Maximum atomic spin moment, distance to the site's neighbours, gap between filled and empty levels and change in volume per atom of point defects in crystals that contain chlorine

What follows is a table of maximum atomic spin moment, distance to the site's neighbours, gap between filled and empty levels and change in volume per atom for 9 point defects in crystals that contain chlorine, computed with PBE+D3(BJ) in VASP.

```
crystal  crystal structure                                              defect  max. spin moment of an atom (μB)  mean distance to neighbours (Å)  gap between filled and empty levels (eV)  change in volume (%)
MnCl2             P4_2/nmc                          In-doped, cell of 24 atoms                             4.283                            2.597                                      0.00                   3.8
NiCl2                 R-3m  4.17% Se, −4.5% biaxial strain in the (0001) plane                             1.421                            2.357                                      0.00                   0.2
BeCl2                 Ibam                                            12.5% Se                             0.513                            2.207                                      0.93                   0.8
ZrCl4                 P2/c                           S-doped, cell of 30 atoms                             0.482                            2.604                                      0.79                  -0.4
MgCl2                 R-3m    6.25% Se, +2% biaxial strain in the (0001) plane                             0.474                            2.592                                      0.18                  -0.4
MgZnCl4               C2/m                                              25% Ga                             0.413                            2.593                                      0.26                   1.8
CdCl2                 R-3m                                              25% Sb                             0.369                            2.878                                      0.49                   5.9
BiSCl                 Pnma                          Sb-doped, cell of 24 atoms                             0.166                            2.998                                      0.12                   3.1
SrSnNCl                R3m                                            14.3% Tl                             0.104                            2.876                                      0.08                  -1.0
```

S-doped ZrCl4 and MgCl2 with 6.25% Se have nearly the same maximum atomic spin moment (0.482 μB and 0.474 μB), but their gap between filled and empty levels differs clearly: 0.79 eV against 0.18 eV. The gap between filled and empty levels does not follow the maximum atomic spin moment in any obvious way in this set.